**Calculated formation energy and volume per atom for crystals that contain tellurium**

This section reports calculated formation energy and volume per atom for 17 crystals that contain tellurium. All values come from SevenNet-0 calculations carried out in SevenNet 0.13.0.

```
crystal         structure  formation energy (eV/atom)  volume per atom (Å³)
Mg2Hg2Te3Se            Pm                     -0.5571                33.986
Mg2PbTe2Se             Cm                     -0.7675                35.011
Sc2GeTe4             Cccm                     -0.8378                29.834
Cd2TeSe             P-4m2                     -0.5499                33.063
Cd2TeSe               R3m                     -0.5445                33.130
Cd10Hg2Te10SeS         P1                     -0.4501                35.027
Sb4TeSO4             Cmmm                     -0.8036                17.803
La2TeS2             P-3m1                     -2.0599                30.491
ZnCd2Hg2Te5           R3m                     -0.3575                35.168
NiTe2           CdI2 type                     -0.2545                23.218
Ag2HgSiTe3O            Cm                     -0.3824                27.832
Na2Cu2TeO6           C2/m                     -1.1398                12.936
MgSn3PbTe2Se3          Cm                     -0.5302                29.209
YGa3Te4              I422                     -0.5228                28.092
LiTeH              Pmc2_1                     -0.4300                21.785
Mg4Te2SeS              Pm                     -1.0808                29.354
ZnCd6Hg3Te8Se2         C2                     -0.4172                34.491
```

Of the crystals listed, NiTe2 has the highest formation energy, at -0.2545 eV/atom, and La2TeS2 the lowest formation energy, at -2.0599 eV/atom. The formation energy and the volume per atom do not appear to be related in any consistent way here. Averaged over the 4 crystals that contain sulfur, the formation energy is -1.0986 eV/atom. For the remaining crystals the average is -0.5609 eV/atom.